The following table gives calculated maximum atomic spin moments for 8 crystals of space group P3m1 that contain selenium. The calculations used LAK as implemented in VASP. The calculations start from structures that had already been relaxed with PBE+D3(BJ). The mean atomic mass is given by the composition alone and requires no calculation of the crystal.

```
crystal     max. spin moment of an atom (μB)  mean atomic mass (u)
ReW3Se2S6                               1.07                 90.67
ReWSeS3                                 1.08                 90.87
Re2TeSeS2                               1.11                107.19
ReMo3Se3S5                              1.07                 72.61
VMo2Se3S3                               0.97                 63.99
ReW2MoSe8                               1.06                106.80
VMoTeSeS2                               1.03                 69.60
V2Pt3Se9S                               1.58                 95.33
```

The maximum atomic spin moment is largest for V2Pt3Se9S, with 1.58 μB, and smallest for VMo2Se3S3, with 0.97 μB. Where the mean atomic mass is higher, the maximum atomic spin moment is usually larger too.

Take ReW2MoSe8 and ReWSeS3. The mean atomic mass of ReW2MoSe8 is higher, 106.80 u against 90.87 u, but its maximum atomic spin moment, 1.06 μB, is smaller than that of ReWSeS3, 1.08 μB. The mean maximum atomic spin moment is 1.03 μB for the 4 crystals that contain molybdenum and 1.21 μB for all other crystals in the table.